### The density and Debye temperature of crystals that contain tin

Below are calculated values for 15 crystals that contain tin. The table gives the density and Debye temperature, computed with PBEsol in VASP.

```
crystal             structure  density (g/cm³)  elastic Debye temperature (K)
BaCaSn2O6               Fm-3m            6.261                          533.1
Zn3SnTe4                Pm-3m            6.905                          235.7
HfTiSn2O8                C2/m            6.945                          547.7
Sr4TiSnO8                C2/m            5.422                          480.0
Si2GeSn                  Fmm2            4.068                          318.1
CsSnBr3      cubic perovskite            4.284                          147.1
CaSnSe2                P4/mmm            5.065                          269.2
ZrHfNi2Sn2              P-4m2            9.355                          369.9
Li2MgSn              P6_3/mmc            3.064                          331.3
Sn2Pb3Se3S2               R3m            7.292                          230.9
GeSn2S3                 P-3m1            5.093                          323.1
Si5Ge2Sn                 Amm2            3.767                          420.2
SnSO                     Imma            5.000                          343.1
TaCoSn           half-Heusler           11.655                          363.8
Mg8Ge3Sn                Pm-3m            3.276                          397.4
```

The density does not follow the Debye temperature in any clear way here. Of the crystals in the table, 4 contain oxygen. They average 476.0 K in Debye temperature. The remaining crystals average 309.7 K. HfTiSn2O8 has the highest Debye temperature in the table, 547.7 K. CsSnBr3 has the lowest, 147.1 K.